Below are c-axis product of resistivity and mean free path, formation energy, Drude plasma energy and mean nearest-neighbour distance of 8 crystals of three elements. None of the values is measured. They were computed in the unnamed code with r2SCAN.

```
crystal	c-axis product of resistivity and mean free path (×10⁻¹⁶ Ω m²)	formation energy (eV/atom)	Drude plasma energy (eV)	mean nearest-neighbour distance (Å)
CuAgSn2 (P3m1)	8.8	0.28	8.323	2.75
CoNiGe2 (P4/mmm)	10.2	0.09	6.086	2.52
Zn2CdCu (P4/mmm)	12.5	0.01	8.323	2.62
AuPdSn4 (P4/mmm)	10.8	-0.19	6.877	2.84
Al2CuRu3 (P-3m1)	9.6	-0.31	4.694	2.55
NbGaN2 (P3m1)	13.1	-0.56	3.649	1.99
ZrTaSi (P4/nmm)	31.0	-0.76	4.210	2.74
ScTiN2 (R-3m)	9.9	-2.08	5.712	2.16
```

The formation energy and the Drude plasma energy tend to rise together. Crystals with a higher formation energy mostly have a higher Drude plasma energy. NbGaN2 goes against this trend. Its formation energy is higher than that of ScTiN2, −0.56 eV/atom against −2.08 eV/atom. Yet its Drude plasma energy is lower, 3.649 eV against 5.712 eV.